The table below lists the formation energy, mean nearest-neighbour distance and band gap of 11 crystals of space group Fm-3m. All values were calculated with r2SCAN in VASP.

| crystal | formation energy (eV/atom) | mean nearest-neighbour distance (Å) | band gap (eV) |
|---|---|---|---|
| Li3YBr6 | −1.76 | 2.8891 | 3.7 |
| Ba2ScNbO6 | −3.47 | 2.1953 | 3.2 |
| SrPb2TeO6 | −1.65 | 2.1704 | 2.6 |
| K2PtCl6 | −1.44 | 2.5806 | 2.0 |
| LaTaSn2O6 | −2.22 | 2.2259 | 1.6 |
| KHf2BiO6 | −2.82 | 2.2159 | 1.3 |
| Ca2AlBiO6 | −2.42 | 2.0718 | 1.3 |
| K2TeBrF6 | −2.13 | 2.3920 | 0.0 |
| Mg2FeCl6 | −1.03 | 2.5416 | 0.0 |
| K2PbIF6 | −2.06 | 2.4571 | 0.0 |
| NaAu3 | −0.17 | 2.8712 | 0.0 |

- The table shows a tendency for the formation energy to grow as the mean nearest-neighbour distance grows.
- The tendency does not hold for Li3YBr6 and Mg2FeCl6: Li3YBr6 has the larger mean nearest-neighbour distance, 2.8891 Å against 2.5416 Å, but a lower formation energy, −1.76 eV/atom against −1.03 eV/atom.
- LaTaSn2O6 and SrPb2TeO6 form a second exception. LaTaSn2O6 has the larger mean nearest-neighbour distance of the two, at 2.2259 Å against 2.1704 Å. Its formation energy, however, is lower than that of SrPb2TeO6, at −2.22 eV/atom against −1.65 eV/atom.
- The mean nearest-neighbour distance hardly separates Ba2ScNbO6 (2.1953 Å) from SrPb2TeO6 (2.1704 Å). The formation energy does, with −3.47 eV/atom against −1.65 eV/atom.

Calculations of this kind do not show whether all of these crystals can be made. Some of them exist only on paper.